**Computed formation energy, density of states near the Fermi level and volume per atom for a set of crystals of space group P4/mmm**

Values of formation energy, density of states near the Fermi level and volume per atom are given for 18 crystals of space group P4/mmm. They were obtained from SCAN+rVV10 calculations run in VASP 6.6.1. The column of mean atomic mass is obtained directly from the composition.

| crystal | formation energy (eV/atom) | DOS within 0.2 eV of the Fermi level (states/eV per atom) | volume per atom (Å³) | mean atomic mass (u) |
|---|---|---|---|---|
| Al5Ag | −0.03 | 0.35 | 16.0 | 40.46 |
| CdSnSe2 | −0.46 | 0.17 | 24.7 | 97.27 |
| TiMoSi4 | −0.42 | 0.31 | 13.6 | 42.69 |
| WMoSi4 | −0.38 | 0.07 | 13.3 | 65.36 |
| Ti5Ru3 | −0.71 | 0.70 | 14.8 | 67.82 |
| GaPd5P | −0.60 | 0.12 | 14.5 | 90.40 |
| AuPd2Sn | −0.34 | 0.62 | 16.5 | 132.13 |
| AgPd2Sn | −0.31 | 0.58 | 16.6 | 109.86 |
| MgNbPt2 | −0.97 | 0.34 | 15.2 | 126.84 |
| CdGeSe2 | −0.38 | 0.08 | 22.3 | 85.75 |
| Ti5Ir3 | −0.91 | 0.58 | 14.8 | 102.00 |
| NbMoSi4 | −0.45 | 0.23 | 13.9 | 50.20 |
| TiTaPb2O6 | −2.46 | 0.31 | 12.7 | 73.92 |
| MgTiPt2 | −1.15 | 0.33 | 14.9 | 115.58 |
| GaAu5P | 0.08 | 0.33 | 17.2 | 155.08 |
| MgTaPt2 | −0.95 | 0.33 | 15.2 | 148.85 |
| CdPbSe2 | −0.52 | 0.14 | 25.9 | 119.39 |
| Cu5Ag | 0.06 | 0.28 | 12.2 | 70.93 |

- No trend linking formation energy to volume per atom is evident in the data.
- Crystals that contain titanium (5 in the table) average −1.13 eV/atom in formation energy, against −0.40 eV/atom for the others.
- Extremes of formation energy: maximum 0.08 eV/atom (GaAu5P), minimum −2.46 eV/atom (TiTaPb2O6).
- Values of formation energy along a group: CdGeSe2 −0.38 eV/atom, CdSnSe2 −0.46 eV/atom, CdPbSe2 −0.52 eV/atom. Each step down the group reduces the formation energy.